# Crystals that contain carbon: maximum zone-centre phonon frequency without LO shift, formation energy and density

We calculated maximum zone-centre phonon frequency without LO shift, formation energy and density for 8 crystals that contain carbon with r2SCAN. The unnamed code was used for all runs. The results are listed below.

| crystal | max. phonon at Γ, no LO shift (cm⁻¹) | formation energy (eV/atom) | density (g/cm³) |
|---|---|---|---|
| ThAl2C (R-3m) | 1042.0 | 0.0806 | 6.317 |
| LiAuB2C2 (P-3m1) | 786.2 | −0.0261 | 6.349 |
| WMoC (Pmn2_1) | 691.5 | −0.1127 | 13.014 |
| VW2MoC4 (Pmm2) | 753.1 | −0.2094 | 11.543 |
| Mg2ZnC3N6 (C2/m) | 2120.0 | −0.5615 | 3.008 |
| HfTaC (P3m1) | 597.2 | −0.7103 | 13.795 |
| HfTaNb2C4 (I-4m2) | 649.9 | −0.8295 | 10.726 |
| ZrHfC2 (R-3m) | 688.7 | −1.1018 | 9.542 |

In most cases, the crystal with the higher density has the lower maximum zone-centre phonon frequency without LO shift. An exception: WMoC has a higher density than HfTaNb2C4 (13.014 g/cm³ against 10.726 g/cm³), yet its maximum zone-centre phonon frequency without LO shift of 691.5 cm⁻¹ is higher than the 649.9 cm⁻¹ of HfTaNb2C4. The 3 crystals that contain hafnium have a mean maximum zone-centre phonon frequency without LO shift of 645.3 cm⁻¹. The others have a mean of 1078.6 cm⁻¹.